Calculations with PBE in SIESTA gave the defect formation energy and gap between filled and empty levels of 8 point defects in crystals that contain aluminium, which the table reports.

| crystal | crystal structure | defect | defect formation energy (eV) | gap between filled and empty levels (eV) |
|---|---|---|---|---|
| AlInO3 | C2/m | Al-on-In antisite, cell of 30 atoms | -3.299 | 2.163 |
| LaYAl2O6 | Imm2 | Y-on-La antisite, cell of 60 atoms | -0.029 | 4.205 |
| Al2CuAgO4 | P-6m2 | O interstitial, cell of 33 atoms | 0.830 | 0.000 |
| Li2VAlO4 | P2/m | Li-on-Al antisite, cell of 32 atoms | 0.845 | 0.059 |
| AlIn3P4 | P-4m2 | P-on-In antisite (site 1 of 2), cell of 32 atoms | 2.227 | 0.039 |
| AlGa2In3As6 | Cm | Ga vacancy (site 2 of 2), cell of 35 atoms | 3.136 | 0.000 |
| AlInP2 | P-4m2 | P interstitial, cell of 33 atoms | 3.337 | 0.000 |
| Al8GaInAs10 | Cm | Al vacancy (site 3 of 8), cell of 39 atoms | 3.834 | 0.000 |

Averaged over the 4 crystals that contain oxygen, the gap between filled and empty levels is 1.607 eV. For the remaining crystals it is 0.010 eV. Across the table, the defect formation energy mostly decreases as the gap between filled and empty levels increases. The tendency does not hold for the P-on-In antisite in AlIn3P4 compared with the O interstitial in Al2CuAgO4. Although the gap between filled and empty levels of the P-on-In antisite in AlIn3P4 is larger, at 0.039 eV against 0.000 eV, its defect formation energy of 2.227 eV is higher than the 0.830 eV of the O interstitial in Al2CuAgO4.

Defect energies are given for neutral defects, with atoms exchanged with the pure elements.